Using RPBE+D4 in the unnamed plane-wave code, we calculated the band gap and volume per atom of 6 crystals that contain aluminium, and the results are collected in the table below. The mean atomic mass needs no calculation of this kind, as it follows from the formula alone.

```
crystal     structure  band gap (eV)  volume per atom (Å³)  mean atomic mass (u)
AlN          wurtzite          4.366                  10.3                    20
AlSb      zinc blende          1.268                  28.7                    74
AlN       zinc blende          3.367                  10.3                    20
AlAs      zinc blende          1.492                  22.3                    51
Ga3AlAs4        P-43m          1.086                  22.3                    67
AlP       zinc blende          1.617                  19.9                    29
```

Where only one element changes, going down a group of the periodic table, the volume per atom climbs each time (AlN (zinc blende) 10.3 Å³, AlP 19.9 Å³, AlAs 22.3 Å³, AlSb 28.7 Å³). As a loose trend, the volume per atom is larger in those crystals whose mean atomic mass is higher. With RPBE+D4, calculated band gaps tend to come out smaller than those found by measurement.